This table contains calculated values of the elastic constant C33, bulk modulus, minimum optical phonon frequency and mean nearest-neighbour distance for 12 crystals that contain niobium. The calculations were made with MACE-MPA-0 in MACE 0.3.16.

```json
[
  {"crystal": "SrNbSeO2 (P4/mmm)", "C33 (GPa)": 133.5, "bulk modulus (GPa)": 100.11, "min. optical phonon at Γ (cm⁻¹)": -120.24, "mean nearest-neighbour distance (Å)": 2.34},
  {"crystal": "TiTa4NbC2N4 (P3m1)", "C33 (GPa)": 563.2, "bulk modulus (GPa)": 308.66, "min. optical phonon at Γ (cm⁻¹)": 35.38, "mean nearest-neighbour distance (Å)": 2.21},
  {"crystal": "ScNbSn4 (I422)", "C33 (GPa)": 82.4, "bulk modulus (GPa)": 61.00, "min. optical phonon at Γ (cm⁻¹)": 51.37, "mean nearest-neighbour distance (Å)": 2.97},
  {"crystal": "ZrNb2CN2 (I4/mmm)", "C33 (GPa)": 553.5, "bulk modulus (GPa)": 291.15, "min. optical phonon at Γ (cm⁻¹)": 70.94, "mean nearest-neighbour distance (Å)": 2.23},
  {"crystal": "TaNbSe8 (P422)", "C33 (GPa)": 111.7, "bulk modulus (GPa)": 50.82, "min. optical phonon at Γ (cm⁻¹)": 82.31, "mean nearest-neighbour distance (Å)": 2.59},
  {"crystal": "Ta3Nb2VN6 (P3)", "C33 (GPa)": 442.0, "bulk modulus (GPa)": 259.46, "min. optical phonon at Γ (cm⁻¹)": 83.85, "mean nearest-neighbour distance (Å)": 2.04},
  {"crystal": "Nb2CO (R-3m)", "C33 (GPa)": 311.0, "bulk modulus (GPa)": 194.14, "min. optical phonon at Γ (cm⁻¹)": 84.98, "mean nearest-neighbour distance (Å)": 2.21},
  {"crystal": "NbGaP (P-62m)", "C33 (GPa)": 187.6, "bulk modulus (GPa)": 152.58, "min. optical phonon at Γ (cm⁻¹)": 91.35, "mean nearest-neighbour distance (Å)": 2.59},
  {"crystal": "ZrTi3NbN5 (I4mm)", "C33 (GPa)": 423.2, "bulk modulus (GPa)": 258.36, "min. optical phonon at Γ (cm⁻¹)": 92.43, "mean nearest-neighbour distance (Å)": 2.11},
  {"crystal": "HfNbCr2N2 (P4mm)", "C33 (GPa)": 407.4, "bulk modulus (GPa)": 265.13, "min. optical phonon at Γ (cm⁻¹)": 105.01, "mean nearest-neighbour distance (Å)": 2.06},
  {"crystal": "NbAl5 (R-3c)", "C33 (GPa)": 304.3, "bulk modulus (GPa)": 129.24, "min. optical phonon at Γ (cm⁻¹)": 134.90, "mean nearest-neighbour distance (Å)": 2.74},
  {"crystal": "ScNbGe2O8 (I-4)", "C33 (GPa)": 245.4, "bulk modulus (GPa)": 194.58, "min. optical phonon at Γ (cm⁻¹)": 139.95, "mean nearest-neighbour distance (Å)": 1.85}
]
```

A tendency is seen for the bulk modulus to be higher in crystals whose elastic constant C33 is higher. An exception is TaNbSe8: its elastic constant C33 is higher than that of ScNbSn4 (111.7 GPa against 82.4 GPa), yet its bulk modulus is lower (50.82 GPa against 61.00 GPa).

Among the crystals listed, the bulk modulus is highest for TiTa4NbC2N4 at 308.66 GPa and lowest for TaNbSe8 at 50.82 GPa. Crystals that contain nitrogen, 5 in number, have a mean bulk modulus of 276.55 GPa. For the others the mean is 126.07 GPa. Imaginary phonon frequencies are listed as negative values. Where one occurs, the structure is not stable in the form given.